Calculated elastic constant C44, elastic constant C13 and mean nearest-neighbour distance of crystals that contain yttrium

We calculated the elastic constant C44, elastic constant C13 and mean nearest-neighbour distance of 16 crystals that contain yttrium with PET-OMat-S as implemented in UPET, and the values are collected in the table.

```
crystal,structure,C44 (GPa),C13 (GPa),mean nearest-neighbour distance (Å)
YPbBi2,P4/mmm,18.20,43,3.426
Y2ZnPdSn4,P4/mmm,28.68,50,3.149
LiY2ZnIn2,P-6m2,32.36,39,2.921
SrY2Si2,P4mm,1.49,22,2.870
Y2CoAgBi2,R3m,39.38,47,2.780
YVAl6,I4mm,66.15,51,2.767
TbYZr2Cu4Ru4,P3m1,23.61,95,2.710
LaYGa4Rh6,P6/mmm,69.91,99,2.634
Y2Ni2SiTe,R3m,58.89,62,2.616
GdYN2,P4/mmm,109.84,76,2.471
YSc7N8,P4/mmm,152.06,97,2.238
YScAlN3,P3m1,109.28,83,2.228
YSc2GaN4,I4/mmm,112.70,125,2.196
Y4GaN5,R3m,22.36,74,2.186
Y5Ga2N7,R3m,24.25,71,2.147
Y2AlN3,I4/mmm,121.07,84,2.127
```

When the crystals were compared pairwise, the one with the higher elastic constant C13 usually had the smaller mean nearest-neighbour distance. For LaYGa4Rh6 and Y5Ga2N7, the relation was reversed: LaYGa4Rh6 had the higher elastic constant C13 (99 GPa, compared with 71 GPa), yet its mean nearest-neighbour distance (2.634 Å) was larger than that of Y5Ga2N7 (2.147 Å). TbYZr2Cu4Ru4 and Y4GaN5 also ran counter to the tendency, in that TbYZr2Cu4Ru4 had a higher elastic constant C13 than Y4GaN5 (95 GPa and 74 GPa, respectively) but a mean nearest-neighbour distance that was larger (2.710 Å compared with 2.186 Å). The largest mean nearest-neighbour distance in the set belonged to YPbBi2, at 3.426 Å, while Y2AlN3 had the smallest mean nearest-neighbour distance, at 2.127 Å.